## Results for films with (111) faces: density of states near the Fermi level and surface energy

Below are 12 films with (111) faces. Their density of states near the Fermi level and surface energy come from r2SCAN calculations run in the unnamed code.

```
crystal,crystal structure,film,DOS within 0.2 eV of the Fermi level (states/eV per atom),surface energy (J/m²)
TiH2(111),fluorite,7.7 Å,0.63,1.349
GdPt3(111),Cu3Au type,7.1 Å,0.79,1.627
V(111),bcc,7.7 Å,1.45,2.937
HfRh3(111),Cu3Au type,6.7 Å,1.01,2.364
AcH2(111),fluorite,10.1 Å,0.19,0.615
Rb2SbCl6(111),Fm-3m,17.5 Å,0.39,0.080
TiGa3(111),Cu3Au type,4.5 Å,0.55,0.933
Sn(111),fcc,8.4 Å,0.44,0.265
Cu(111),fcc,10.3 Å,0.30,1.586
NbCd3(111),Cu3Au type,12.2 Å,1.00,1.479
VIr3(111),Cu3Au type,8.8 Å,0.91,2.728
TiPt3(111),Cu3Au type,9.0 Å,0.48,1.875
```

No crystal here has a density of states near the Fermi level above that of V(111), which is 1.45 states/eV per atom, and none has one below that of AcH2(111), which is 0.19 states/eV per atom. As a tendency, the crystals with the higher surface energies are also those with the higher densities of states near the Fermi level, with some exceptions. Compare Cu(111) and TiGa3(111): the surface energy is 1.586 J/m² for Cu(111) and 0.933 J/m² for TiGa3(111), while the density of states near the Fermi level is 0.30 states/eV per atom and 0.55 states/eV per atom. So here the higher surface energy goes with the lower density of states near the Fermi level. The tendency also breaks for TiPt3(111) and NbCd3(111). The surface energy is higher for TiPt3(111) (1.875 J/m²) than for NbCd3(111) (1.479 J/m²), yet the density of states near the Fermi level is lower for TiPt3(111) (0.48 states/eV per atom) than for NbCd3(111) (1.00 states/eV per atom).